## Computed volume per atom and formation energy of crystals of three elements

For 7 crystals of three elements we calculated the volume per atom and formation energy with PBEsol in VASP, and the results are gathered in the table below. The mean atomic mass is included for reference and is fixed by the formula, not by any calculation.

```
crystal,mean atomic mass (u),volume per atom (Å³),formation energy (eV/atom)
NaLiO2 (P3m1),15.48,10.4,-1.22
Ag2Sb8O21 (C2/m),49.22,11.7,-1.18
TaCu6W (P4/mmm),93.26,13.1,0.33
Nb2Al3Co3 (P-4m2),55.44,13.5,-0.21
Ag4TeO5 (P-1),63.91,13.8,-0.48
GaIn3N4 (P6_3mc),58.78,14.4,-0.16
LuAuGe (P6_3mc),148.19,19.5,-0.81
```

The largest volume per atom in the table belongs to LuAuGe (19.5 Å³), and the smallest to NaLiO2 (10.4 Å³). There is a general tendency for the mean atomic mass to be higher in crystals whose volume per atom is larger, with some exceptions.

The tendency does not hold for GaIn3N4 and TaCu6W. Although the volume per atom of GaIn3N4 is larger (14.4 Å³ against 13.1 Å³), its mean atomic mass is lower than that of TaCu6W (58.78 u against 93.26 u). Splitting the table helps here: the 3 crystals that contain oxygen reach a mean volume per atom of 12.0 Å³, and the remaining ones 15.1 Å³.